The following band gap and effective electron mass of 7 crystals of space group Pmmn that contain oxygen come from calculations I ran in GPAW 26.7.0 with PBEsol.

```
crystal    band gap (eV)  electron mass (mₑ)
TiSiGe2O8          1.639                0.94
SiGe2SnO8          1.681                0.25
CsRbO2             1.816                0.61
Mg2Hg2OF6          2.000                0.56
CaZnO2             2.427                0.31
NaTa3O8            3.114                1.05
Mg2Zn2OF6          3.687                0.44
```

I find the largest value of band gap for Mg2Zn2OF6, 3.687 eV, and the smallest for TiSiGe2O8, 1.639 eV. Sorting by effective electron mass does not bring the band gap into any clear order.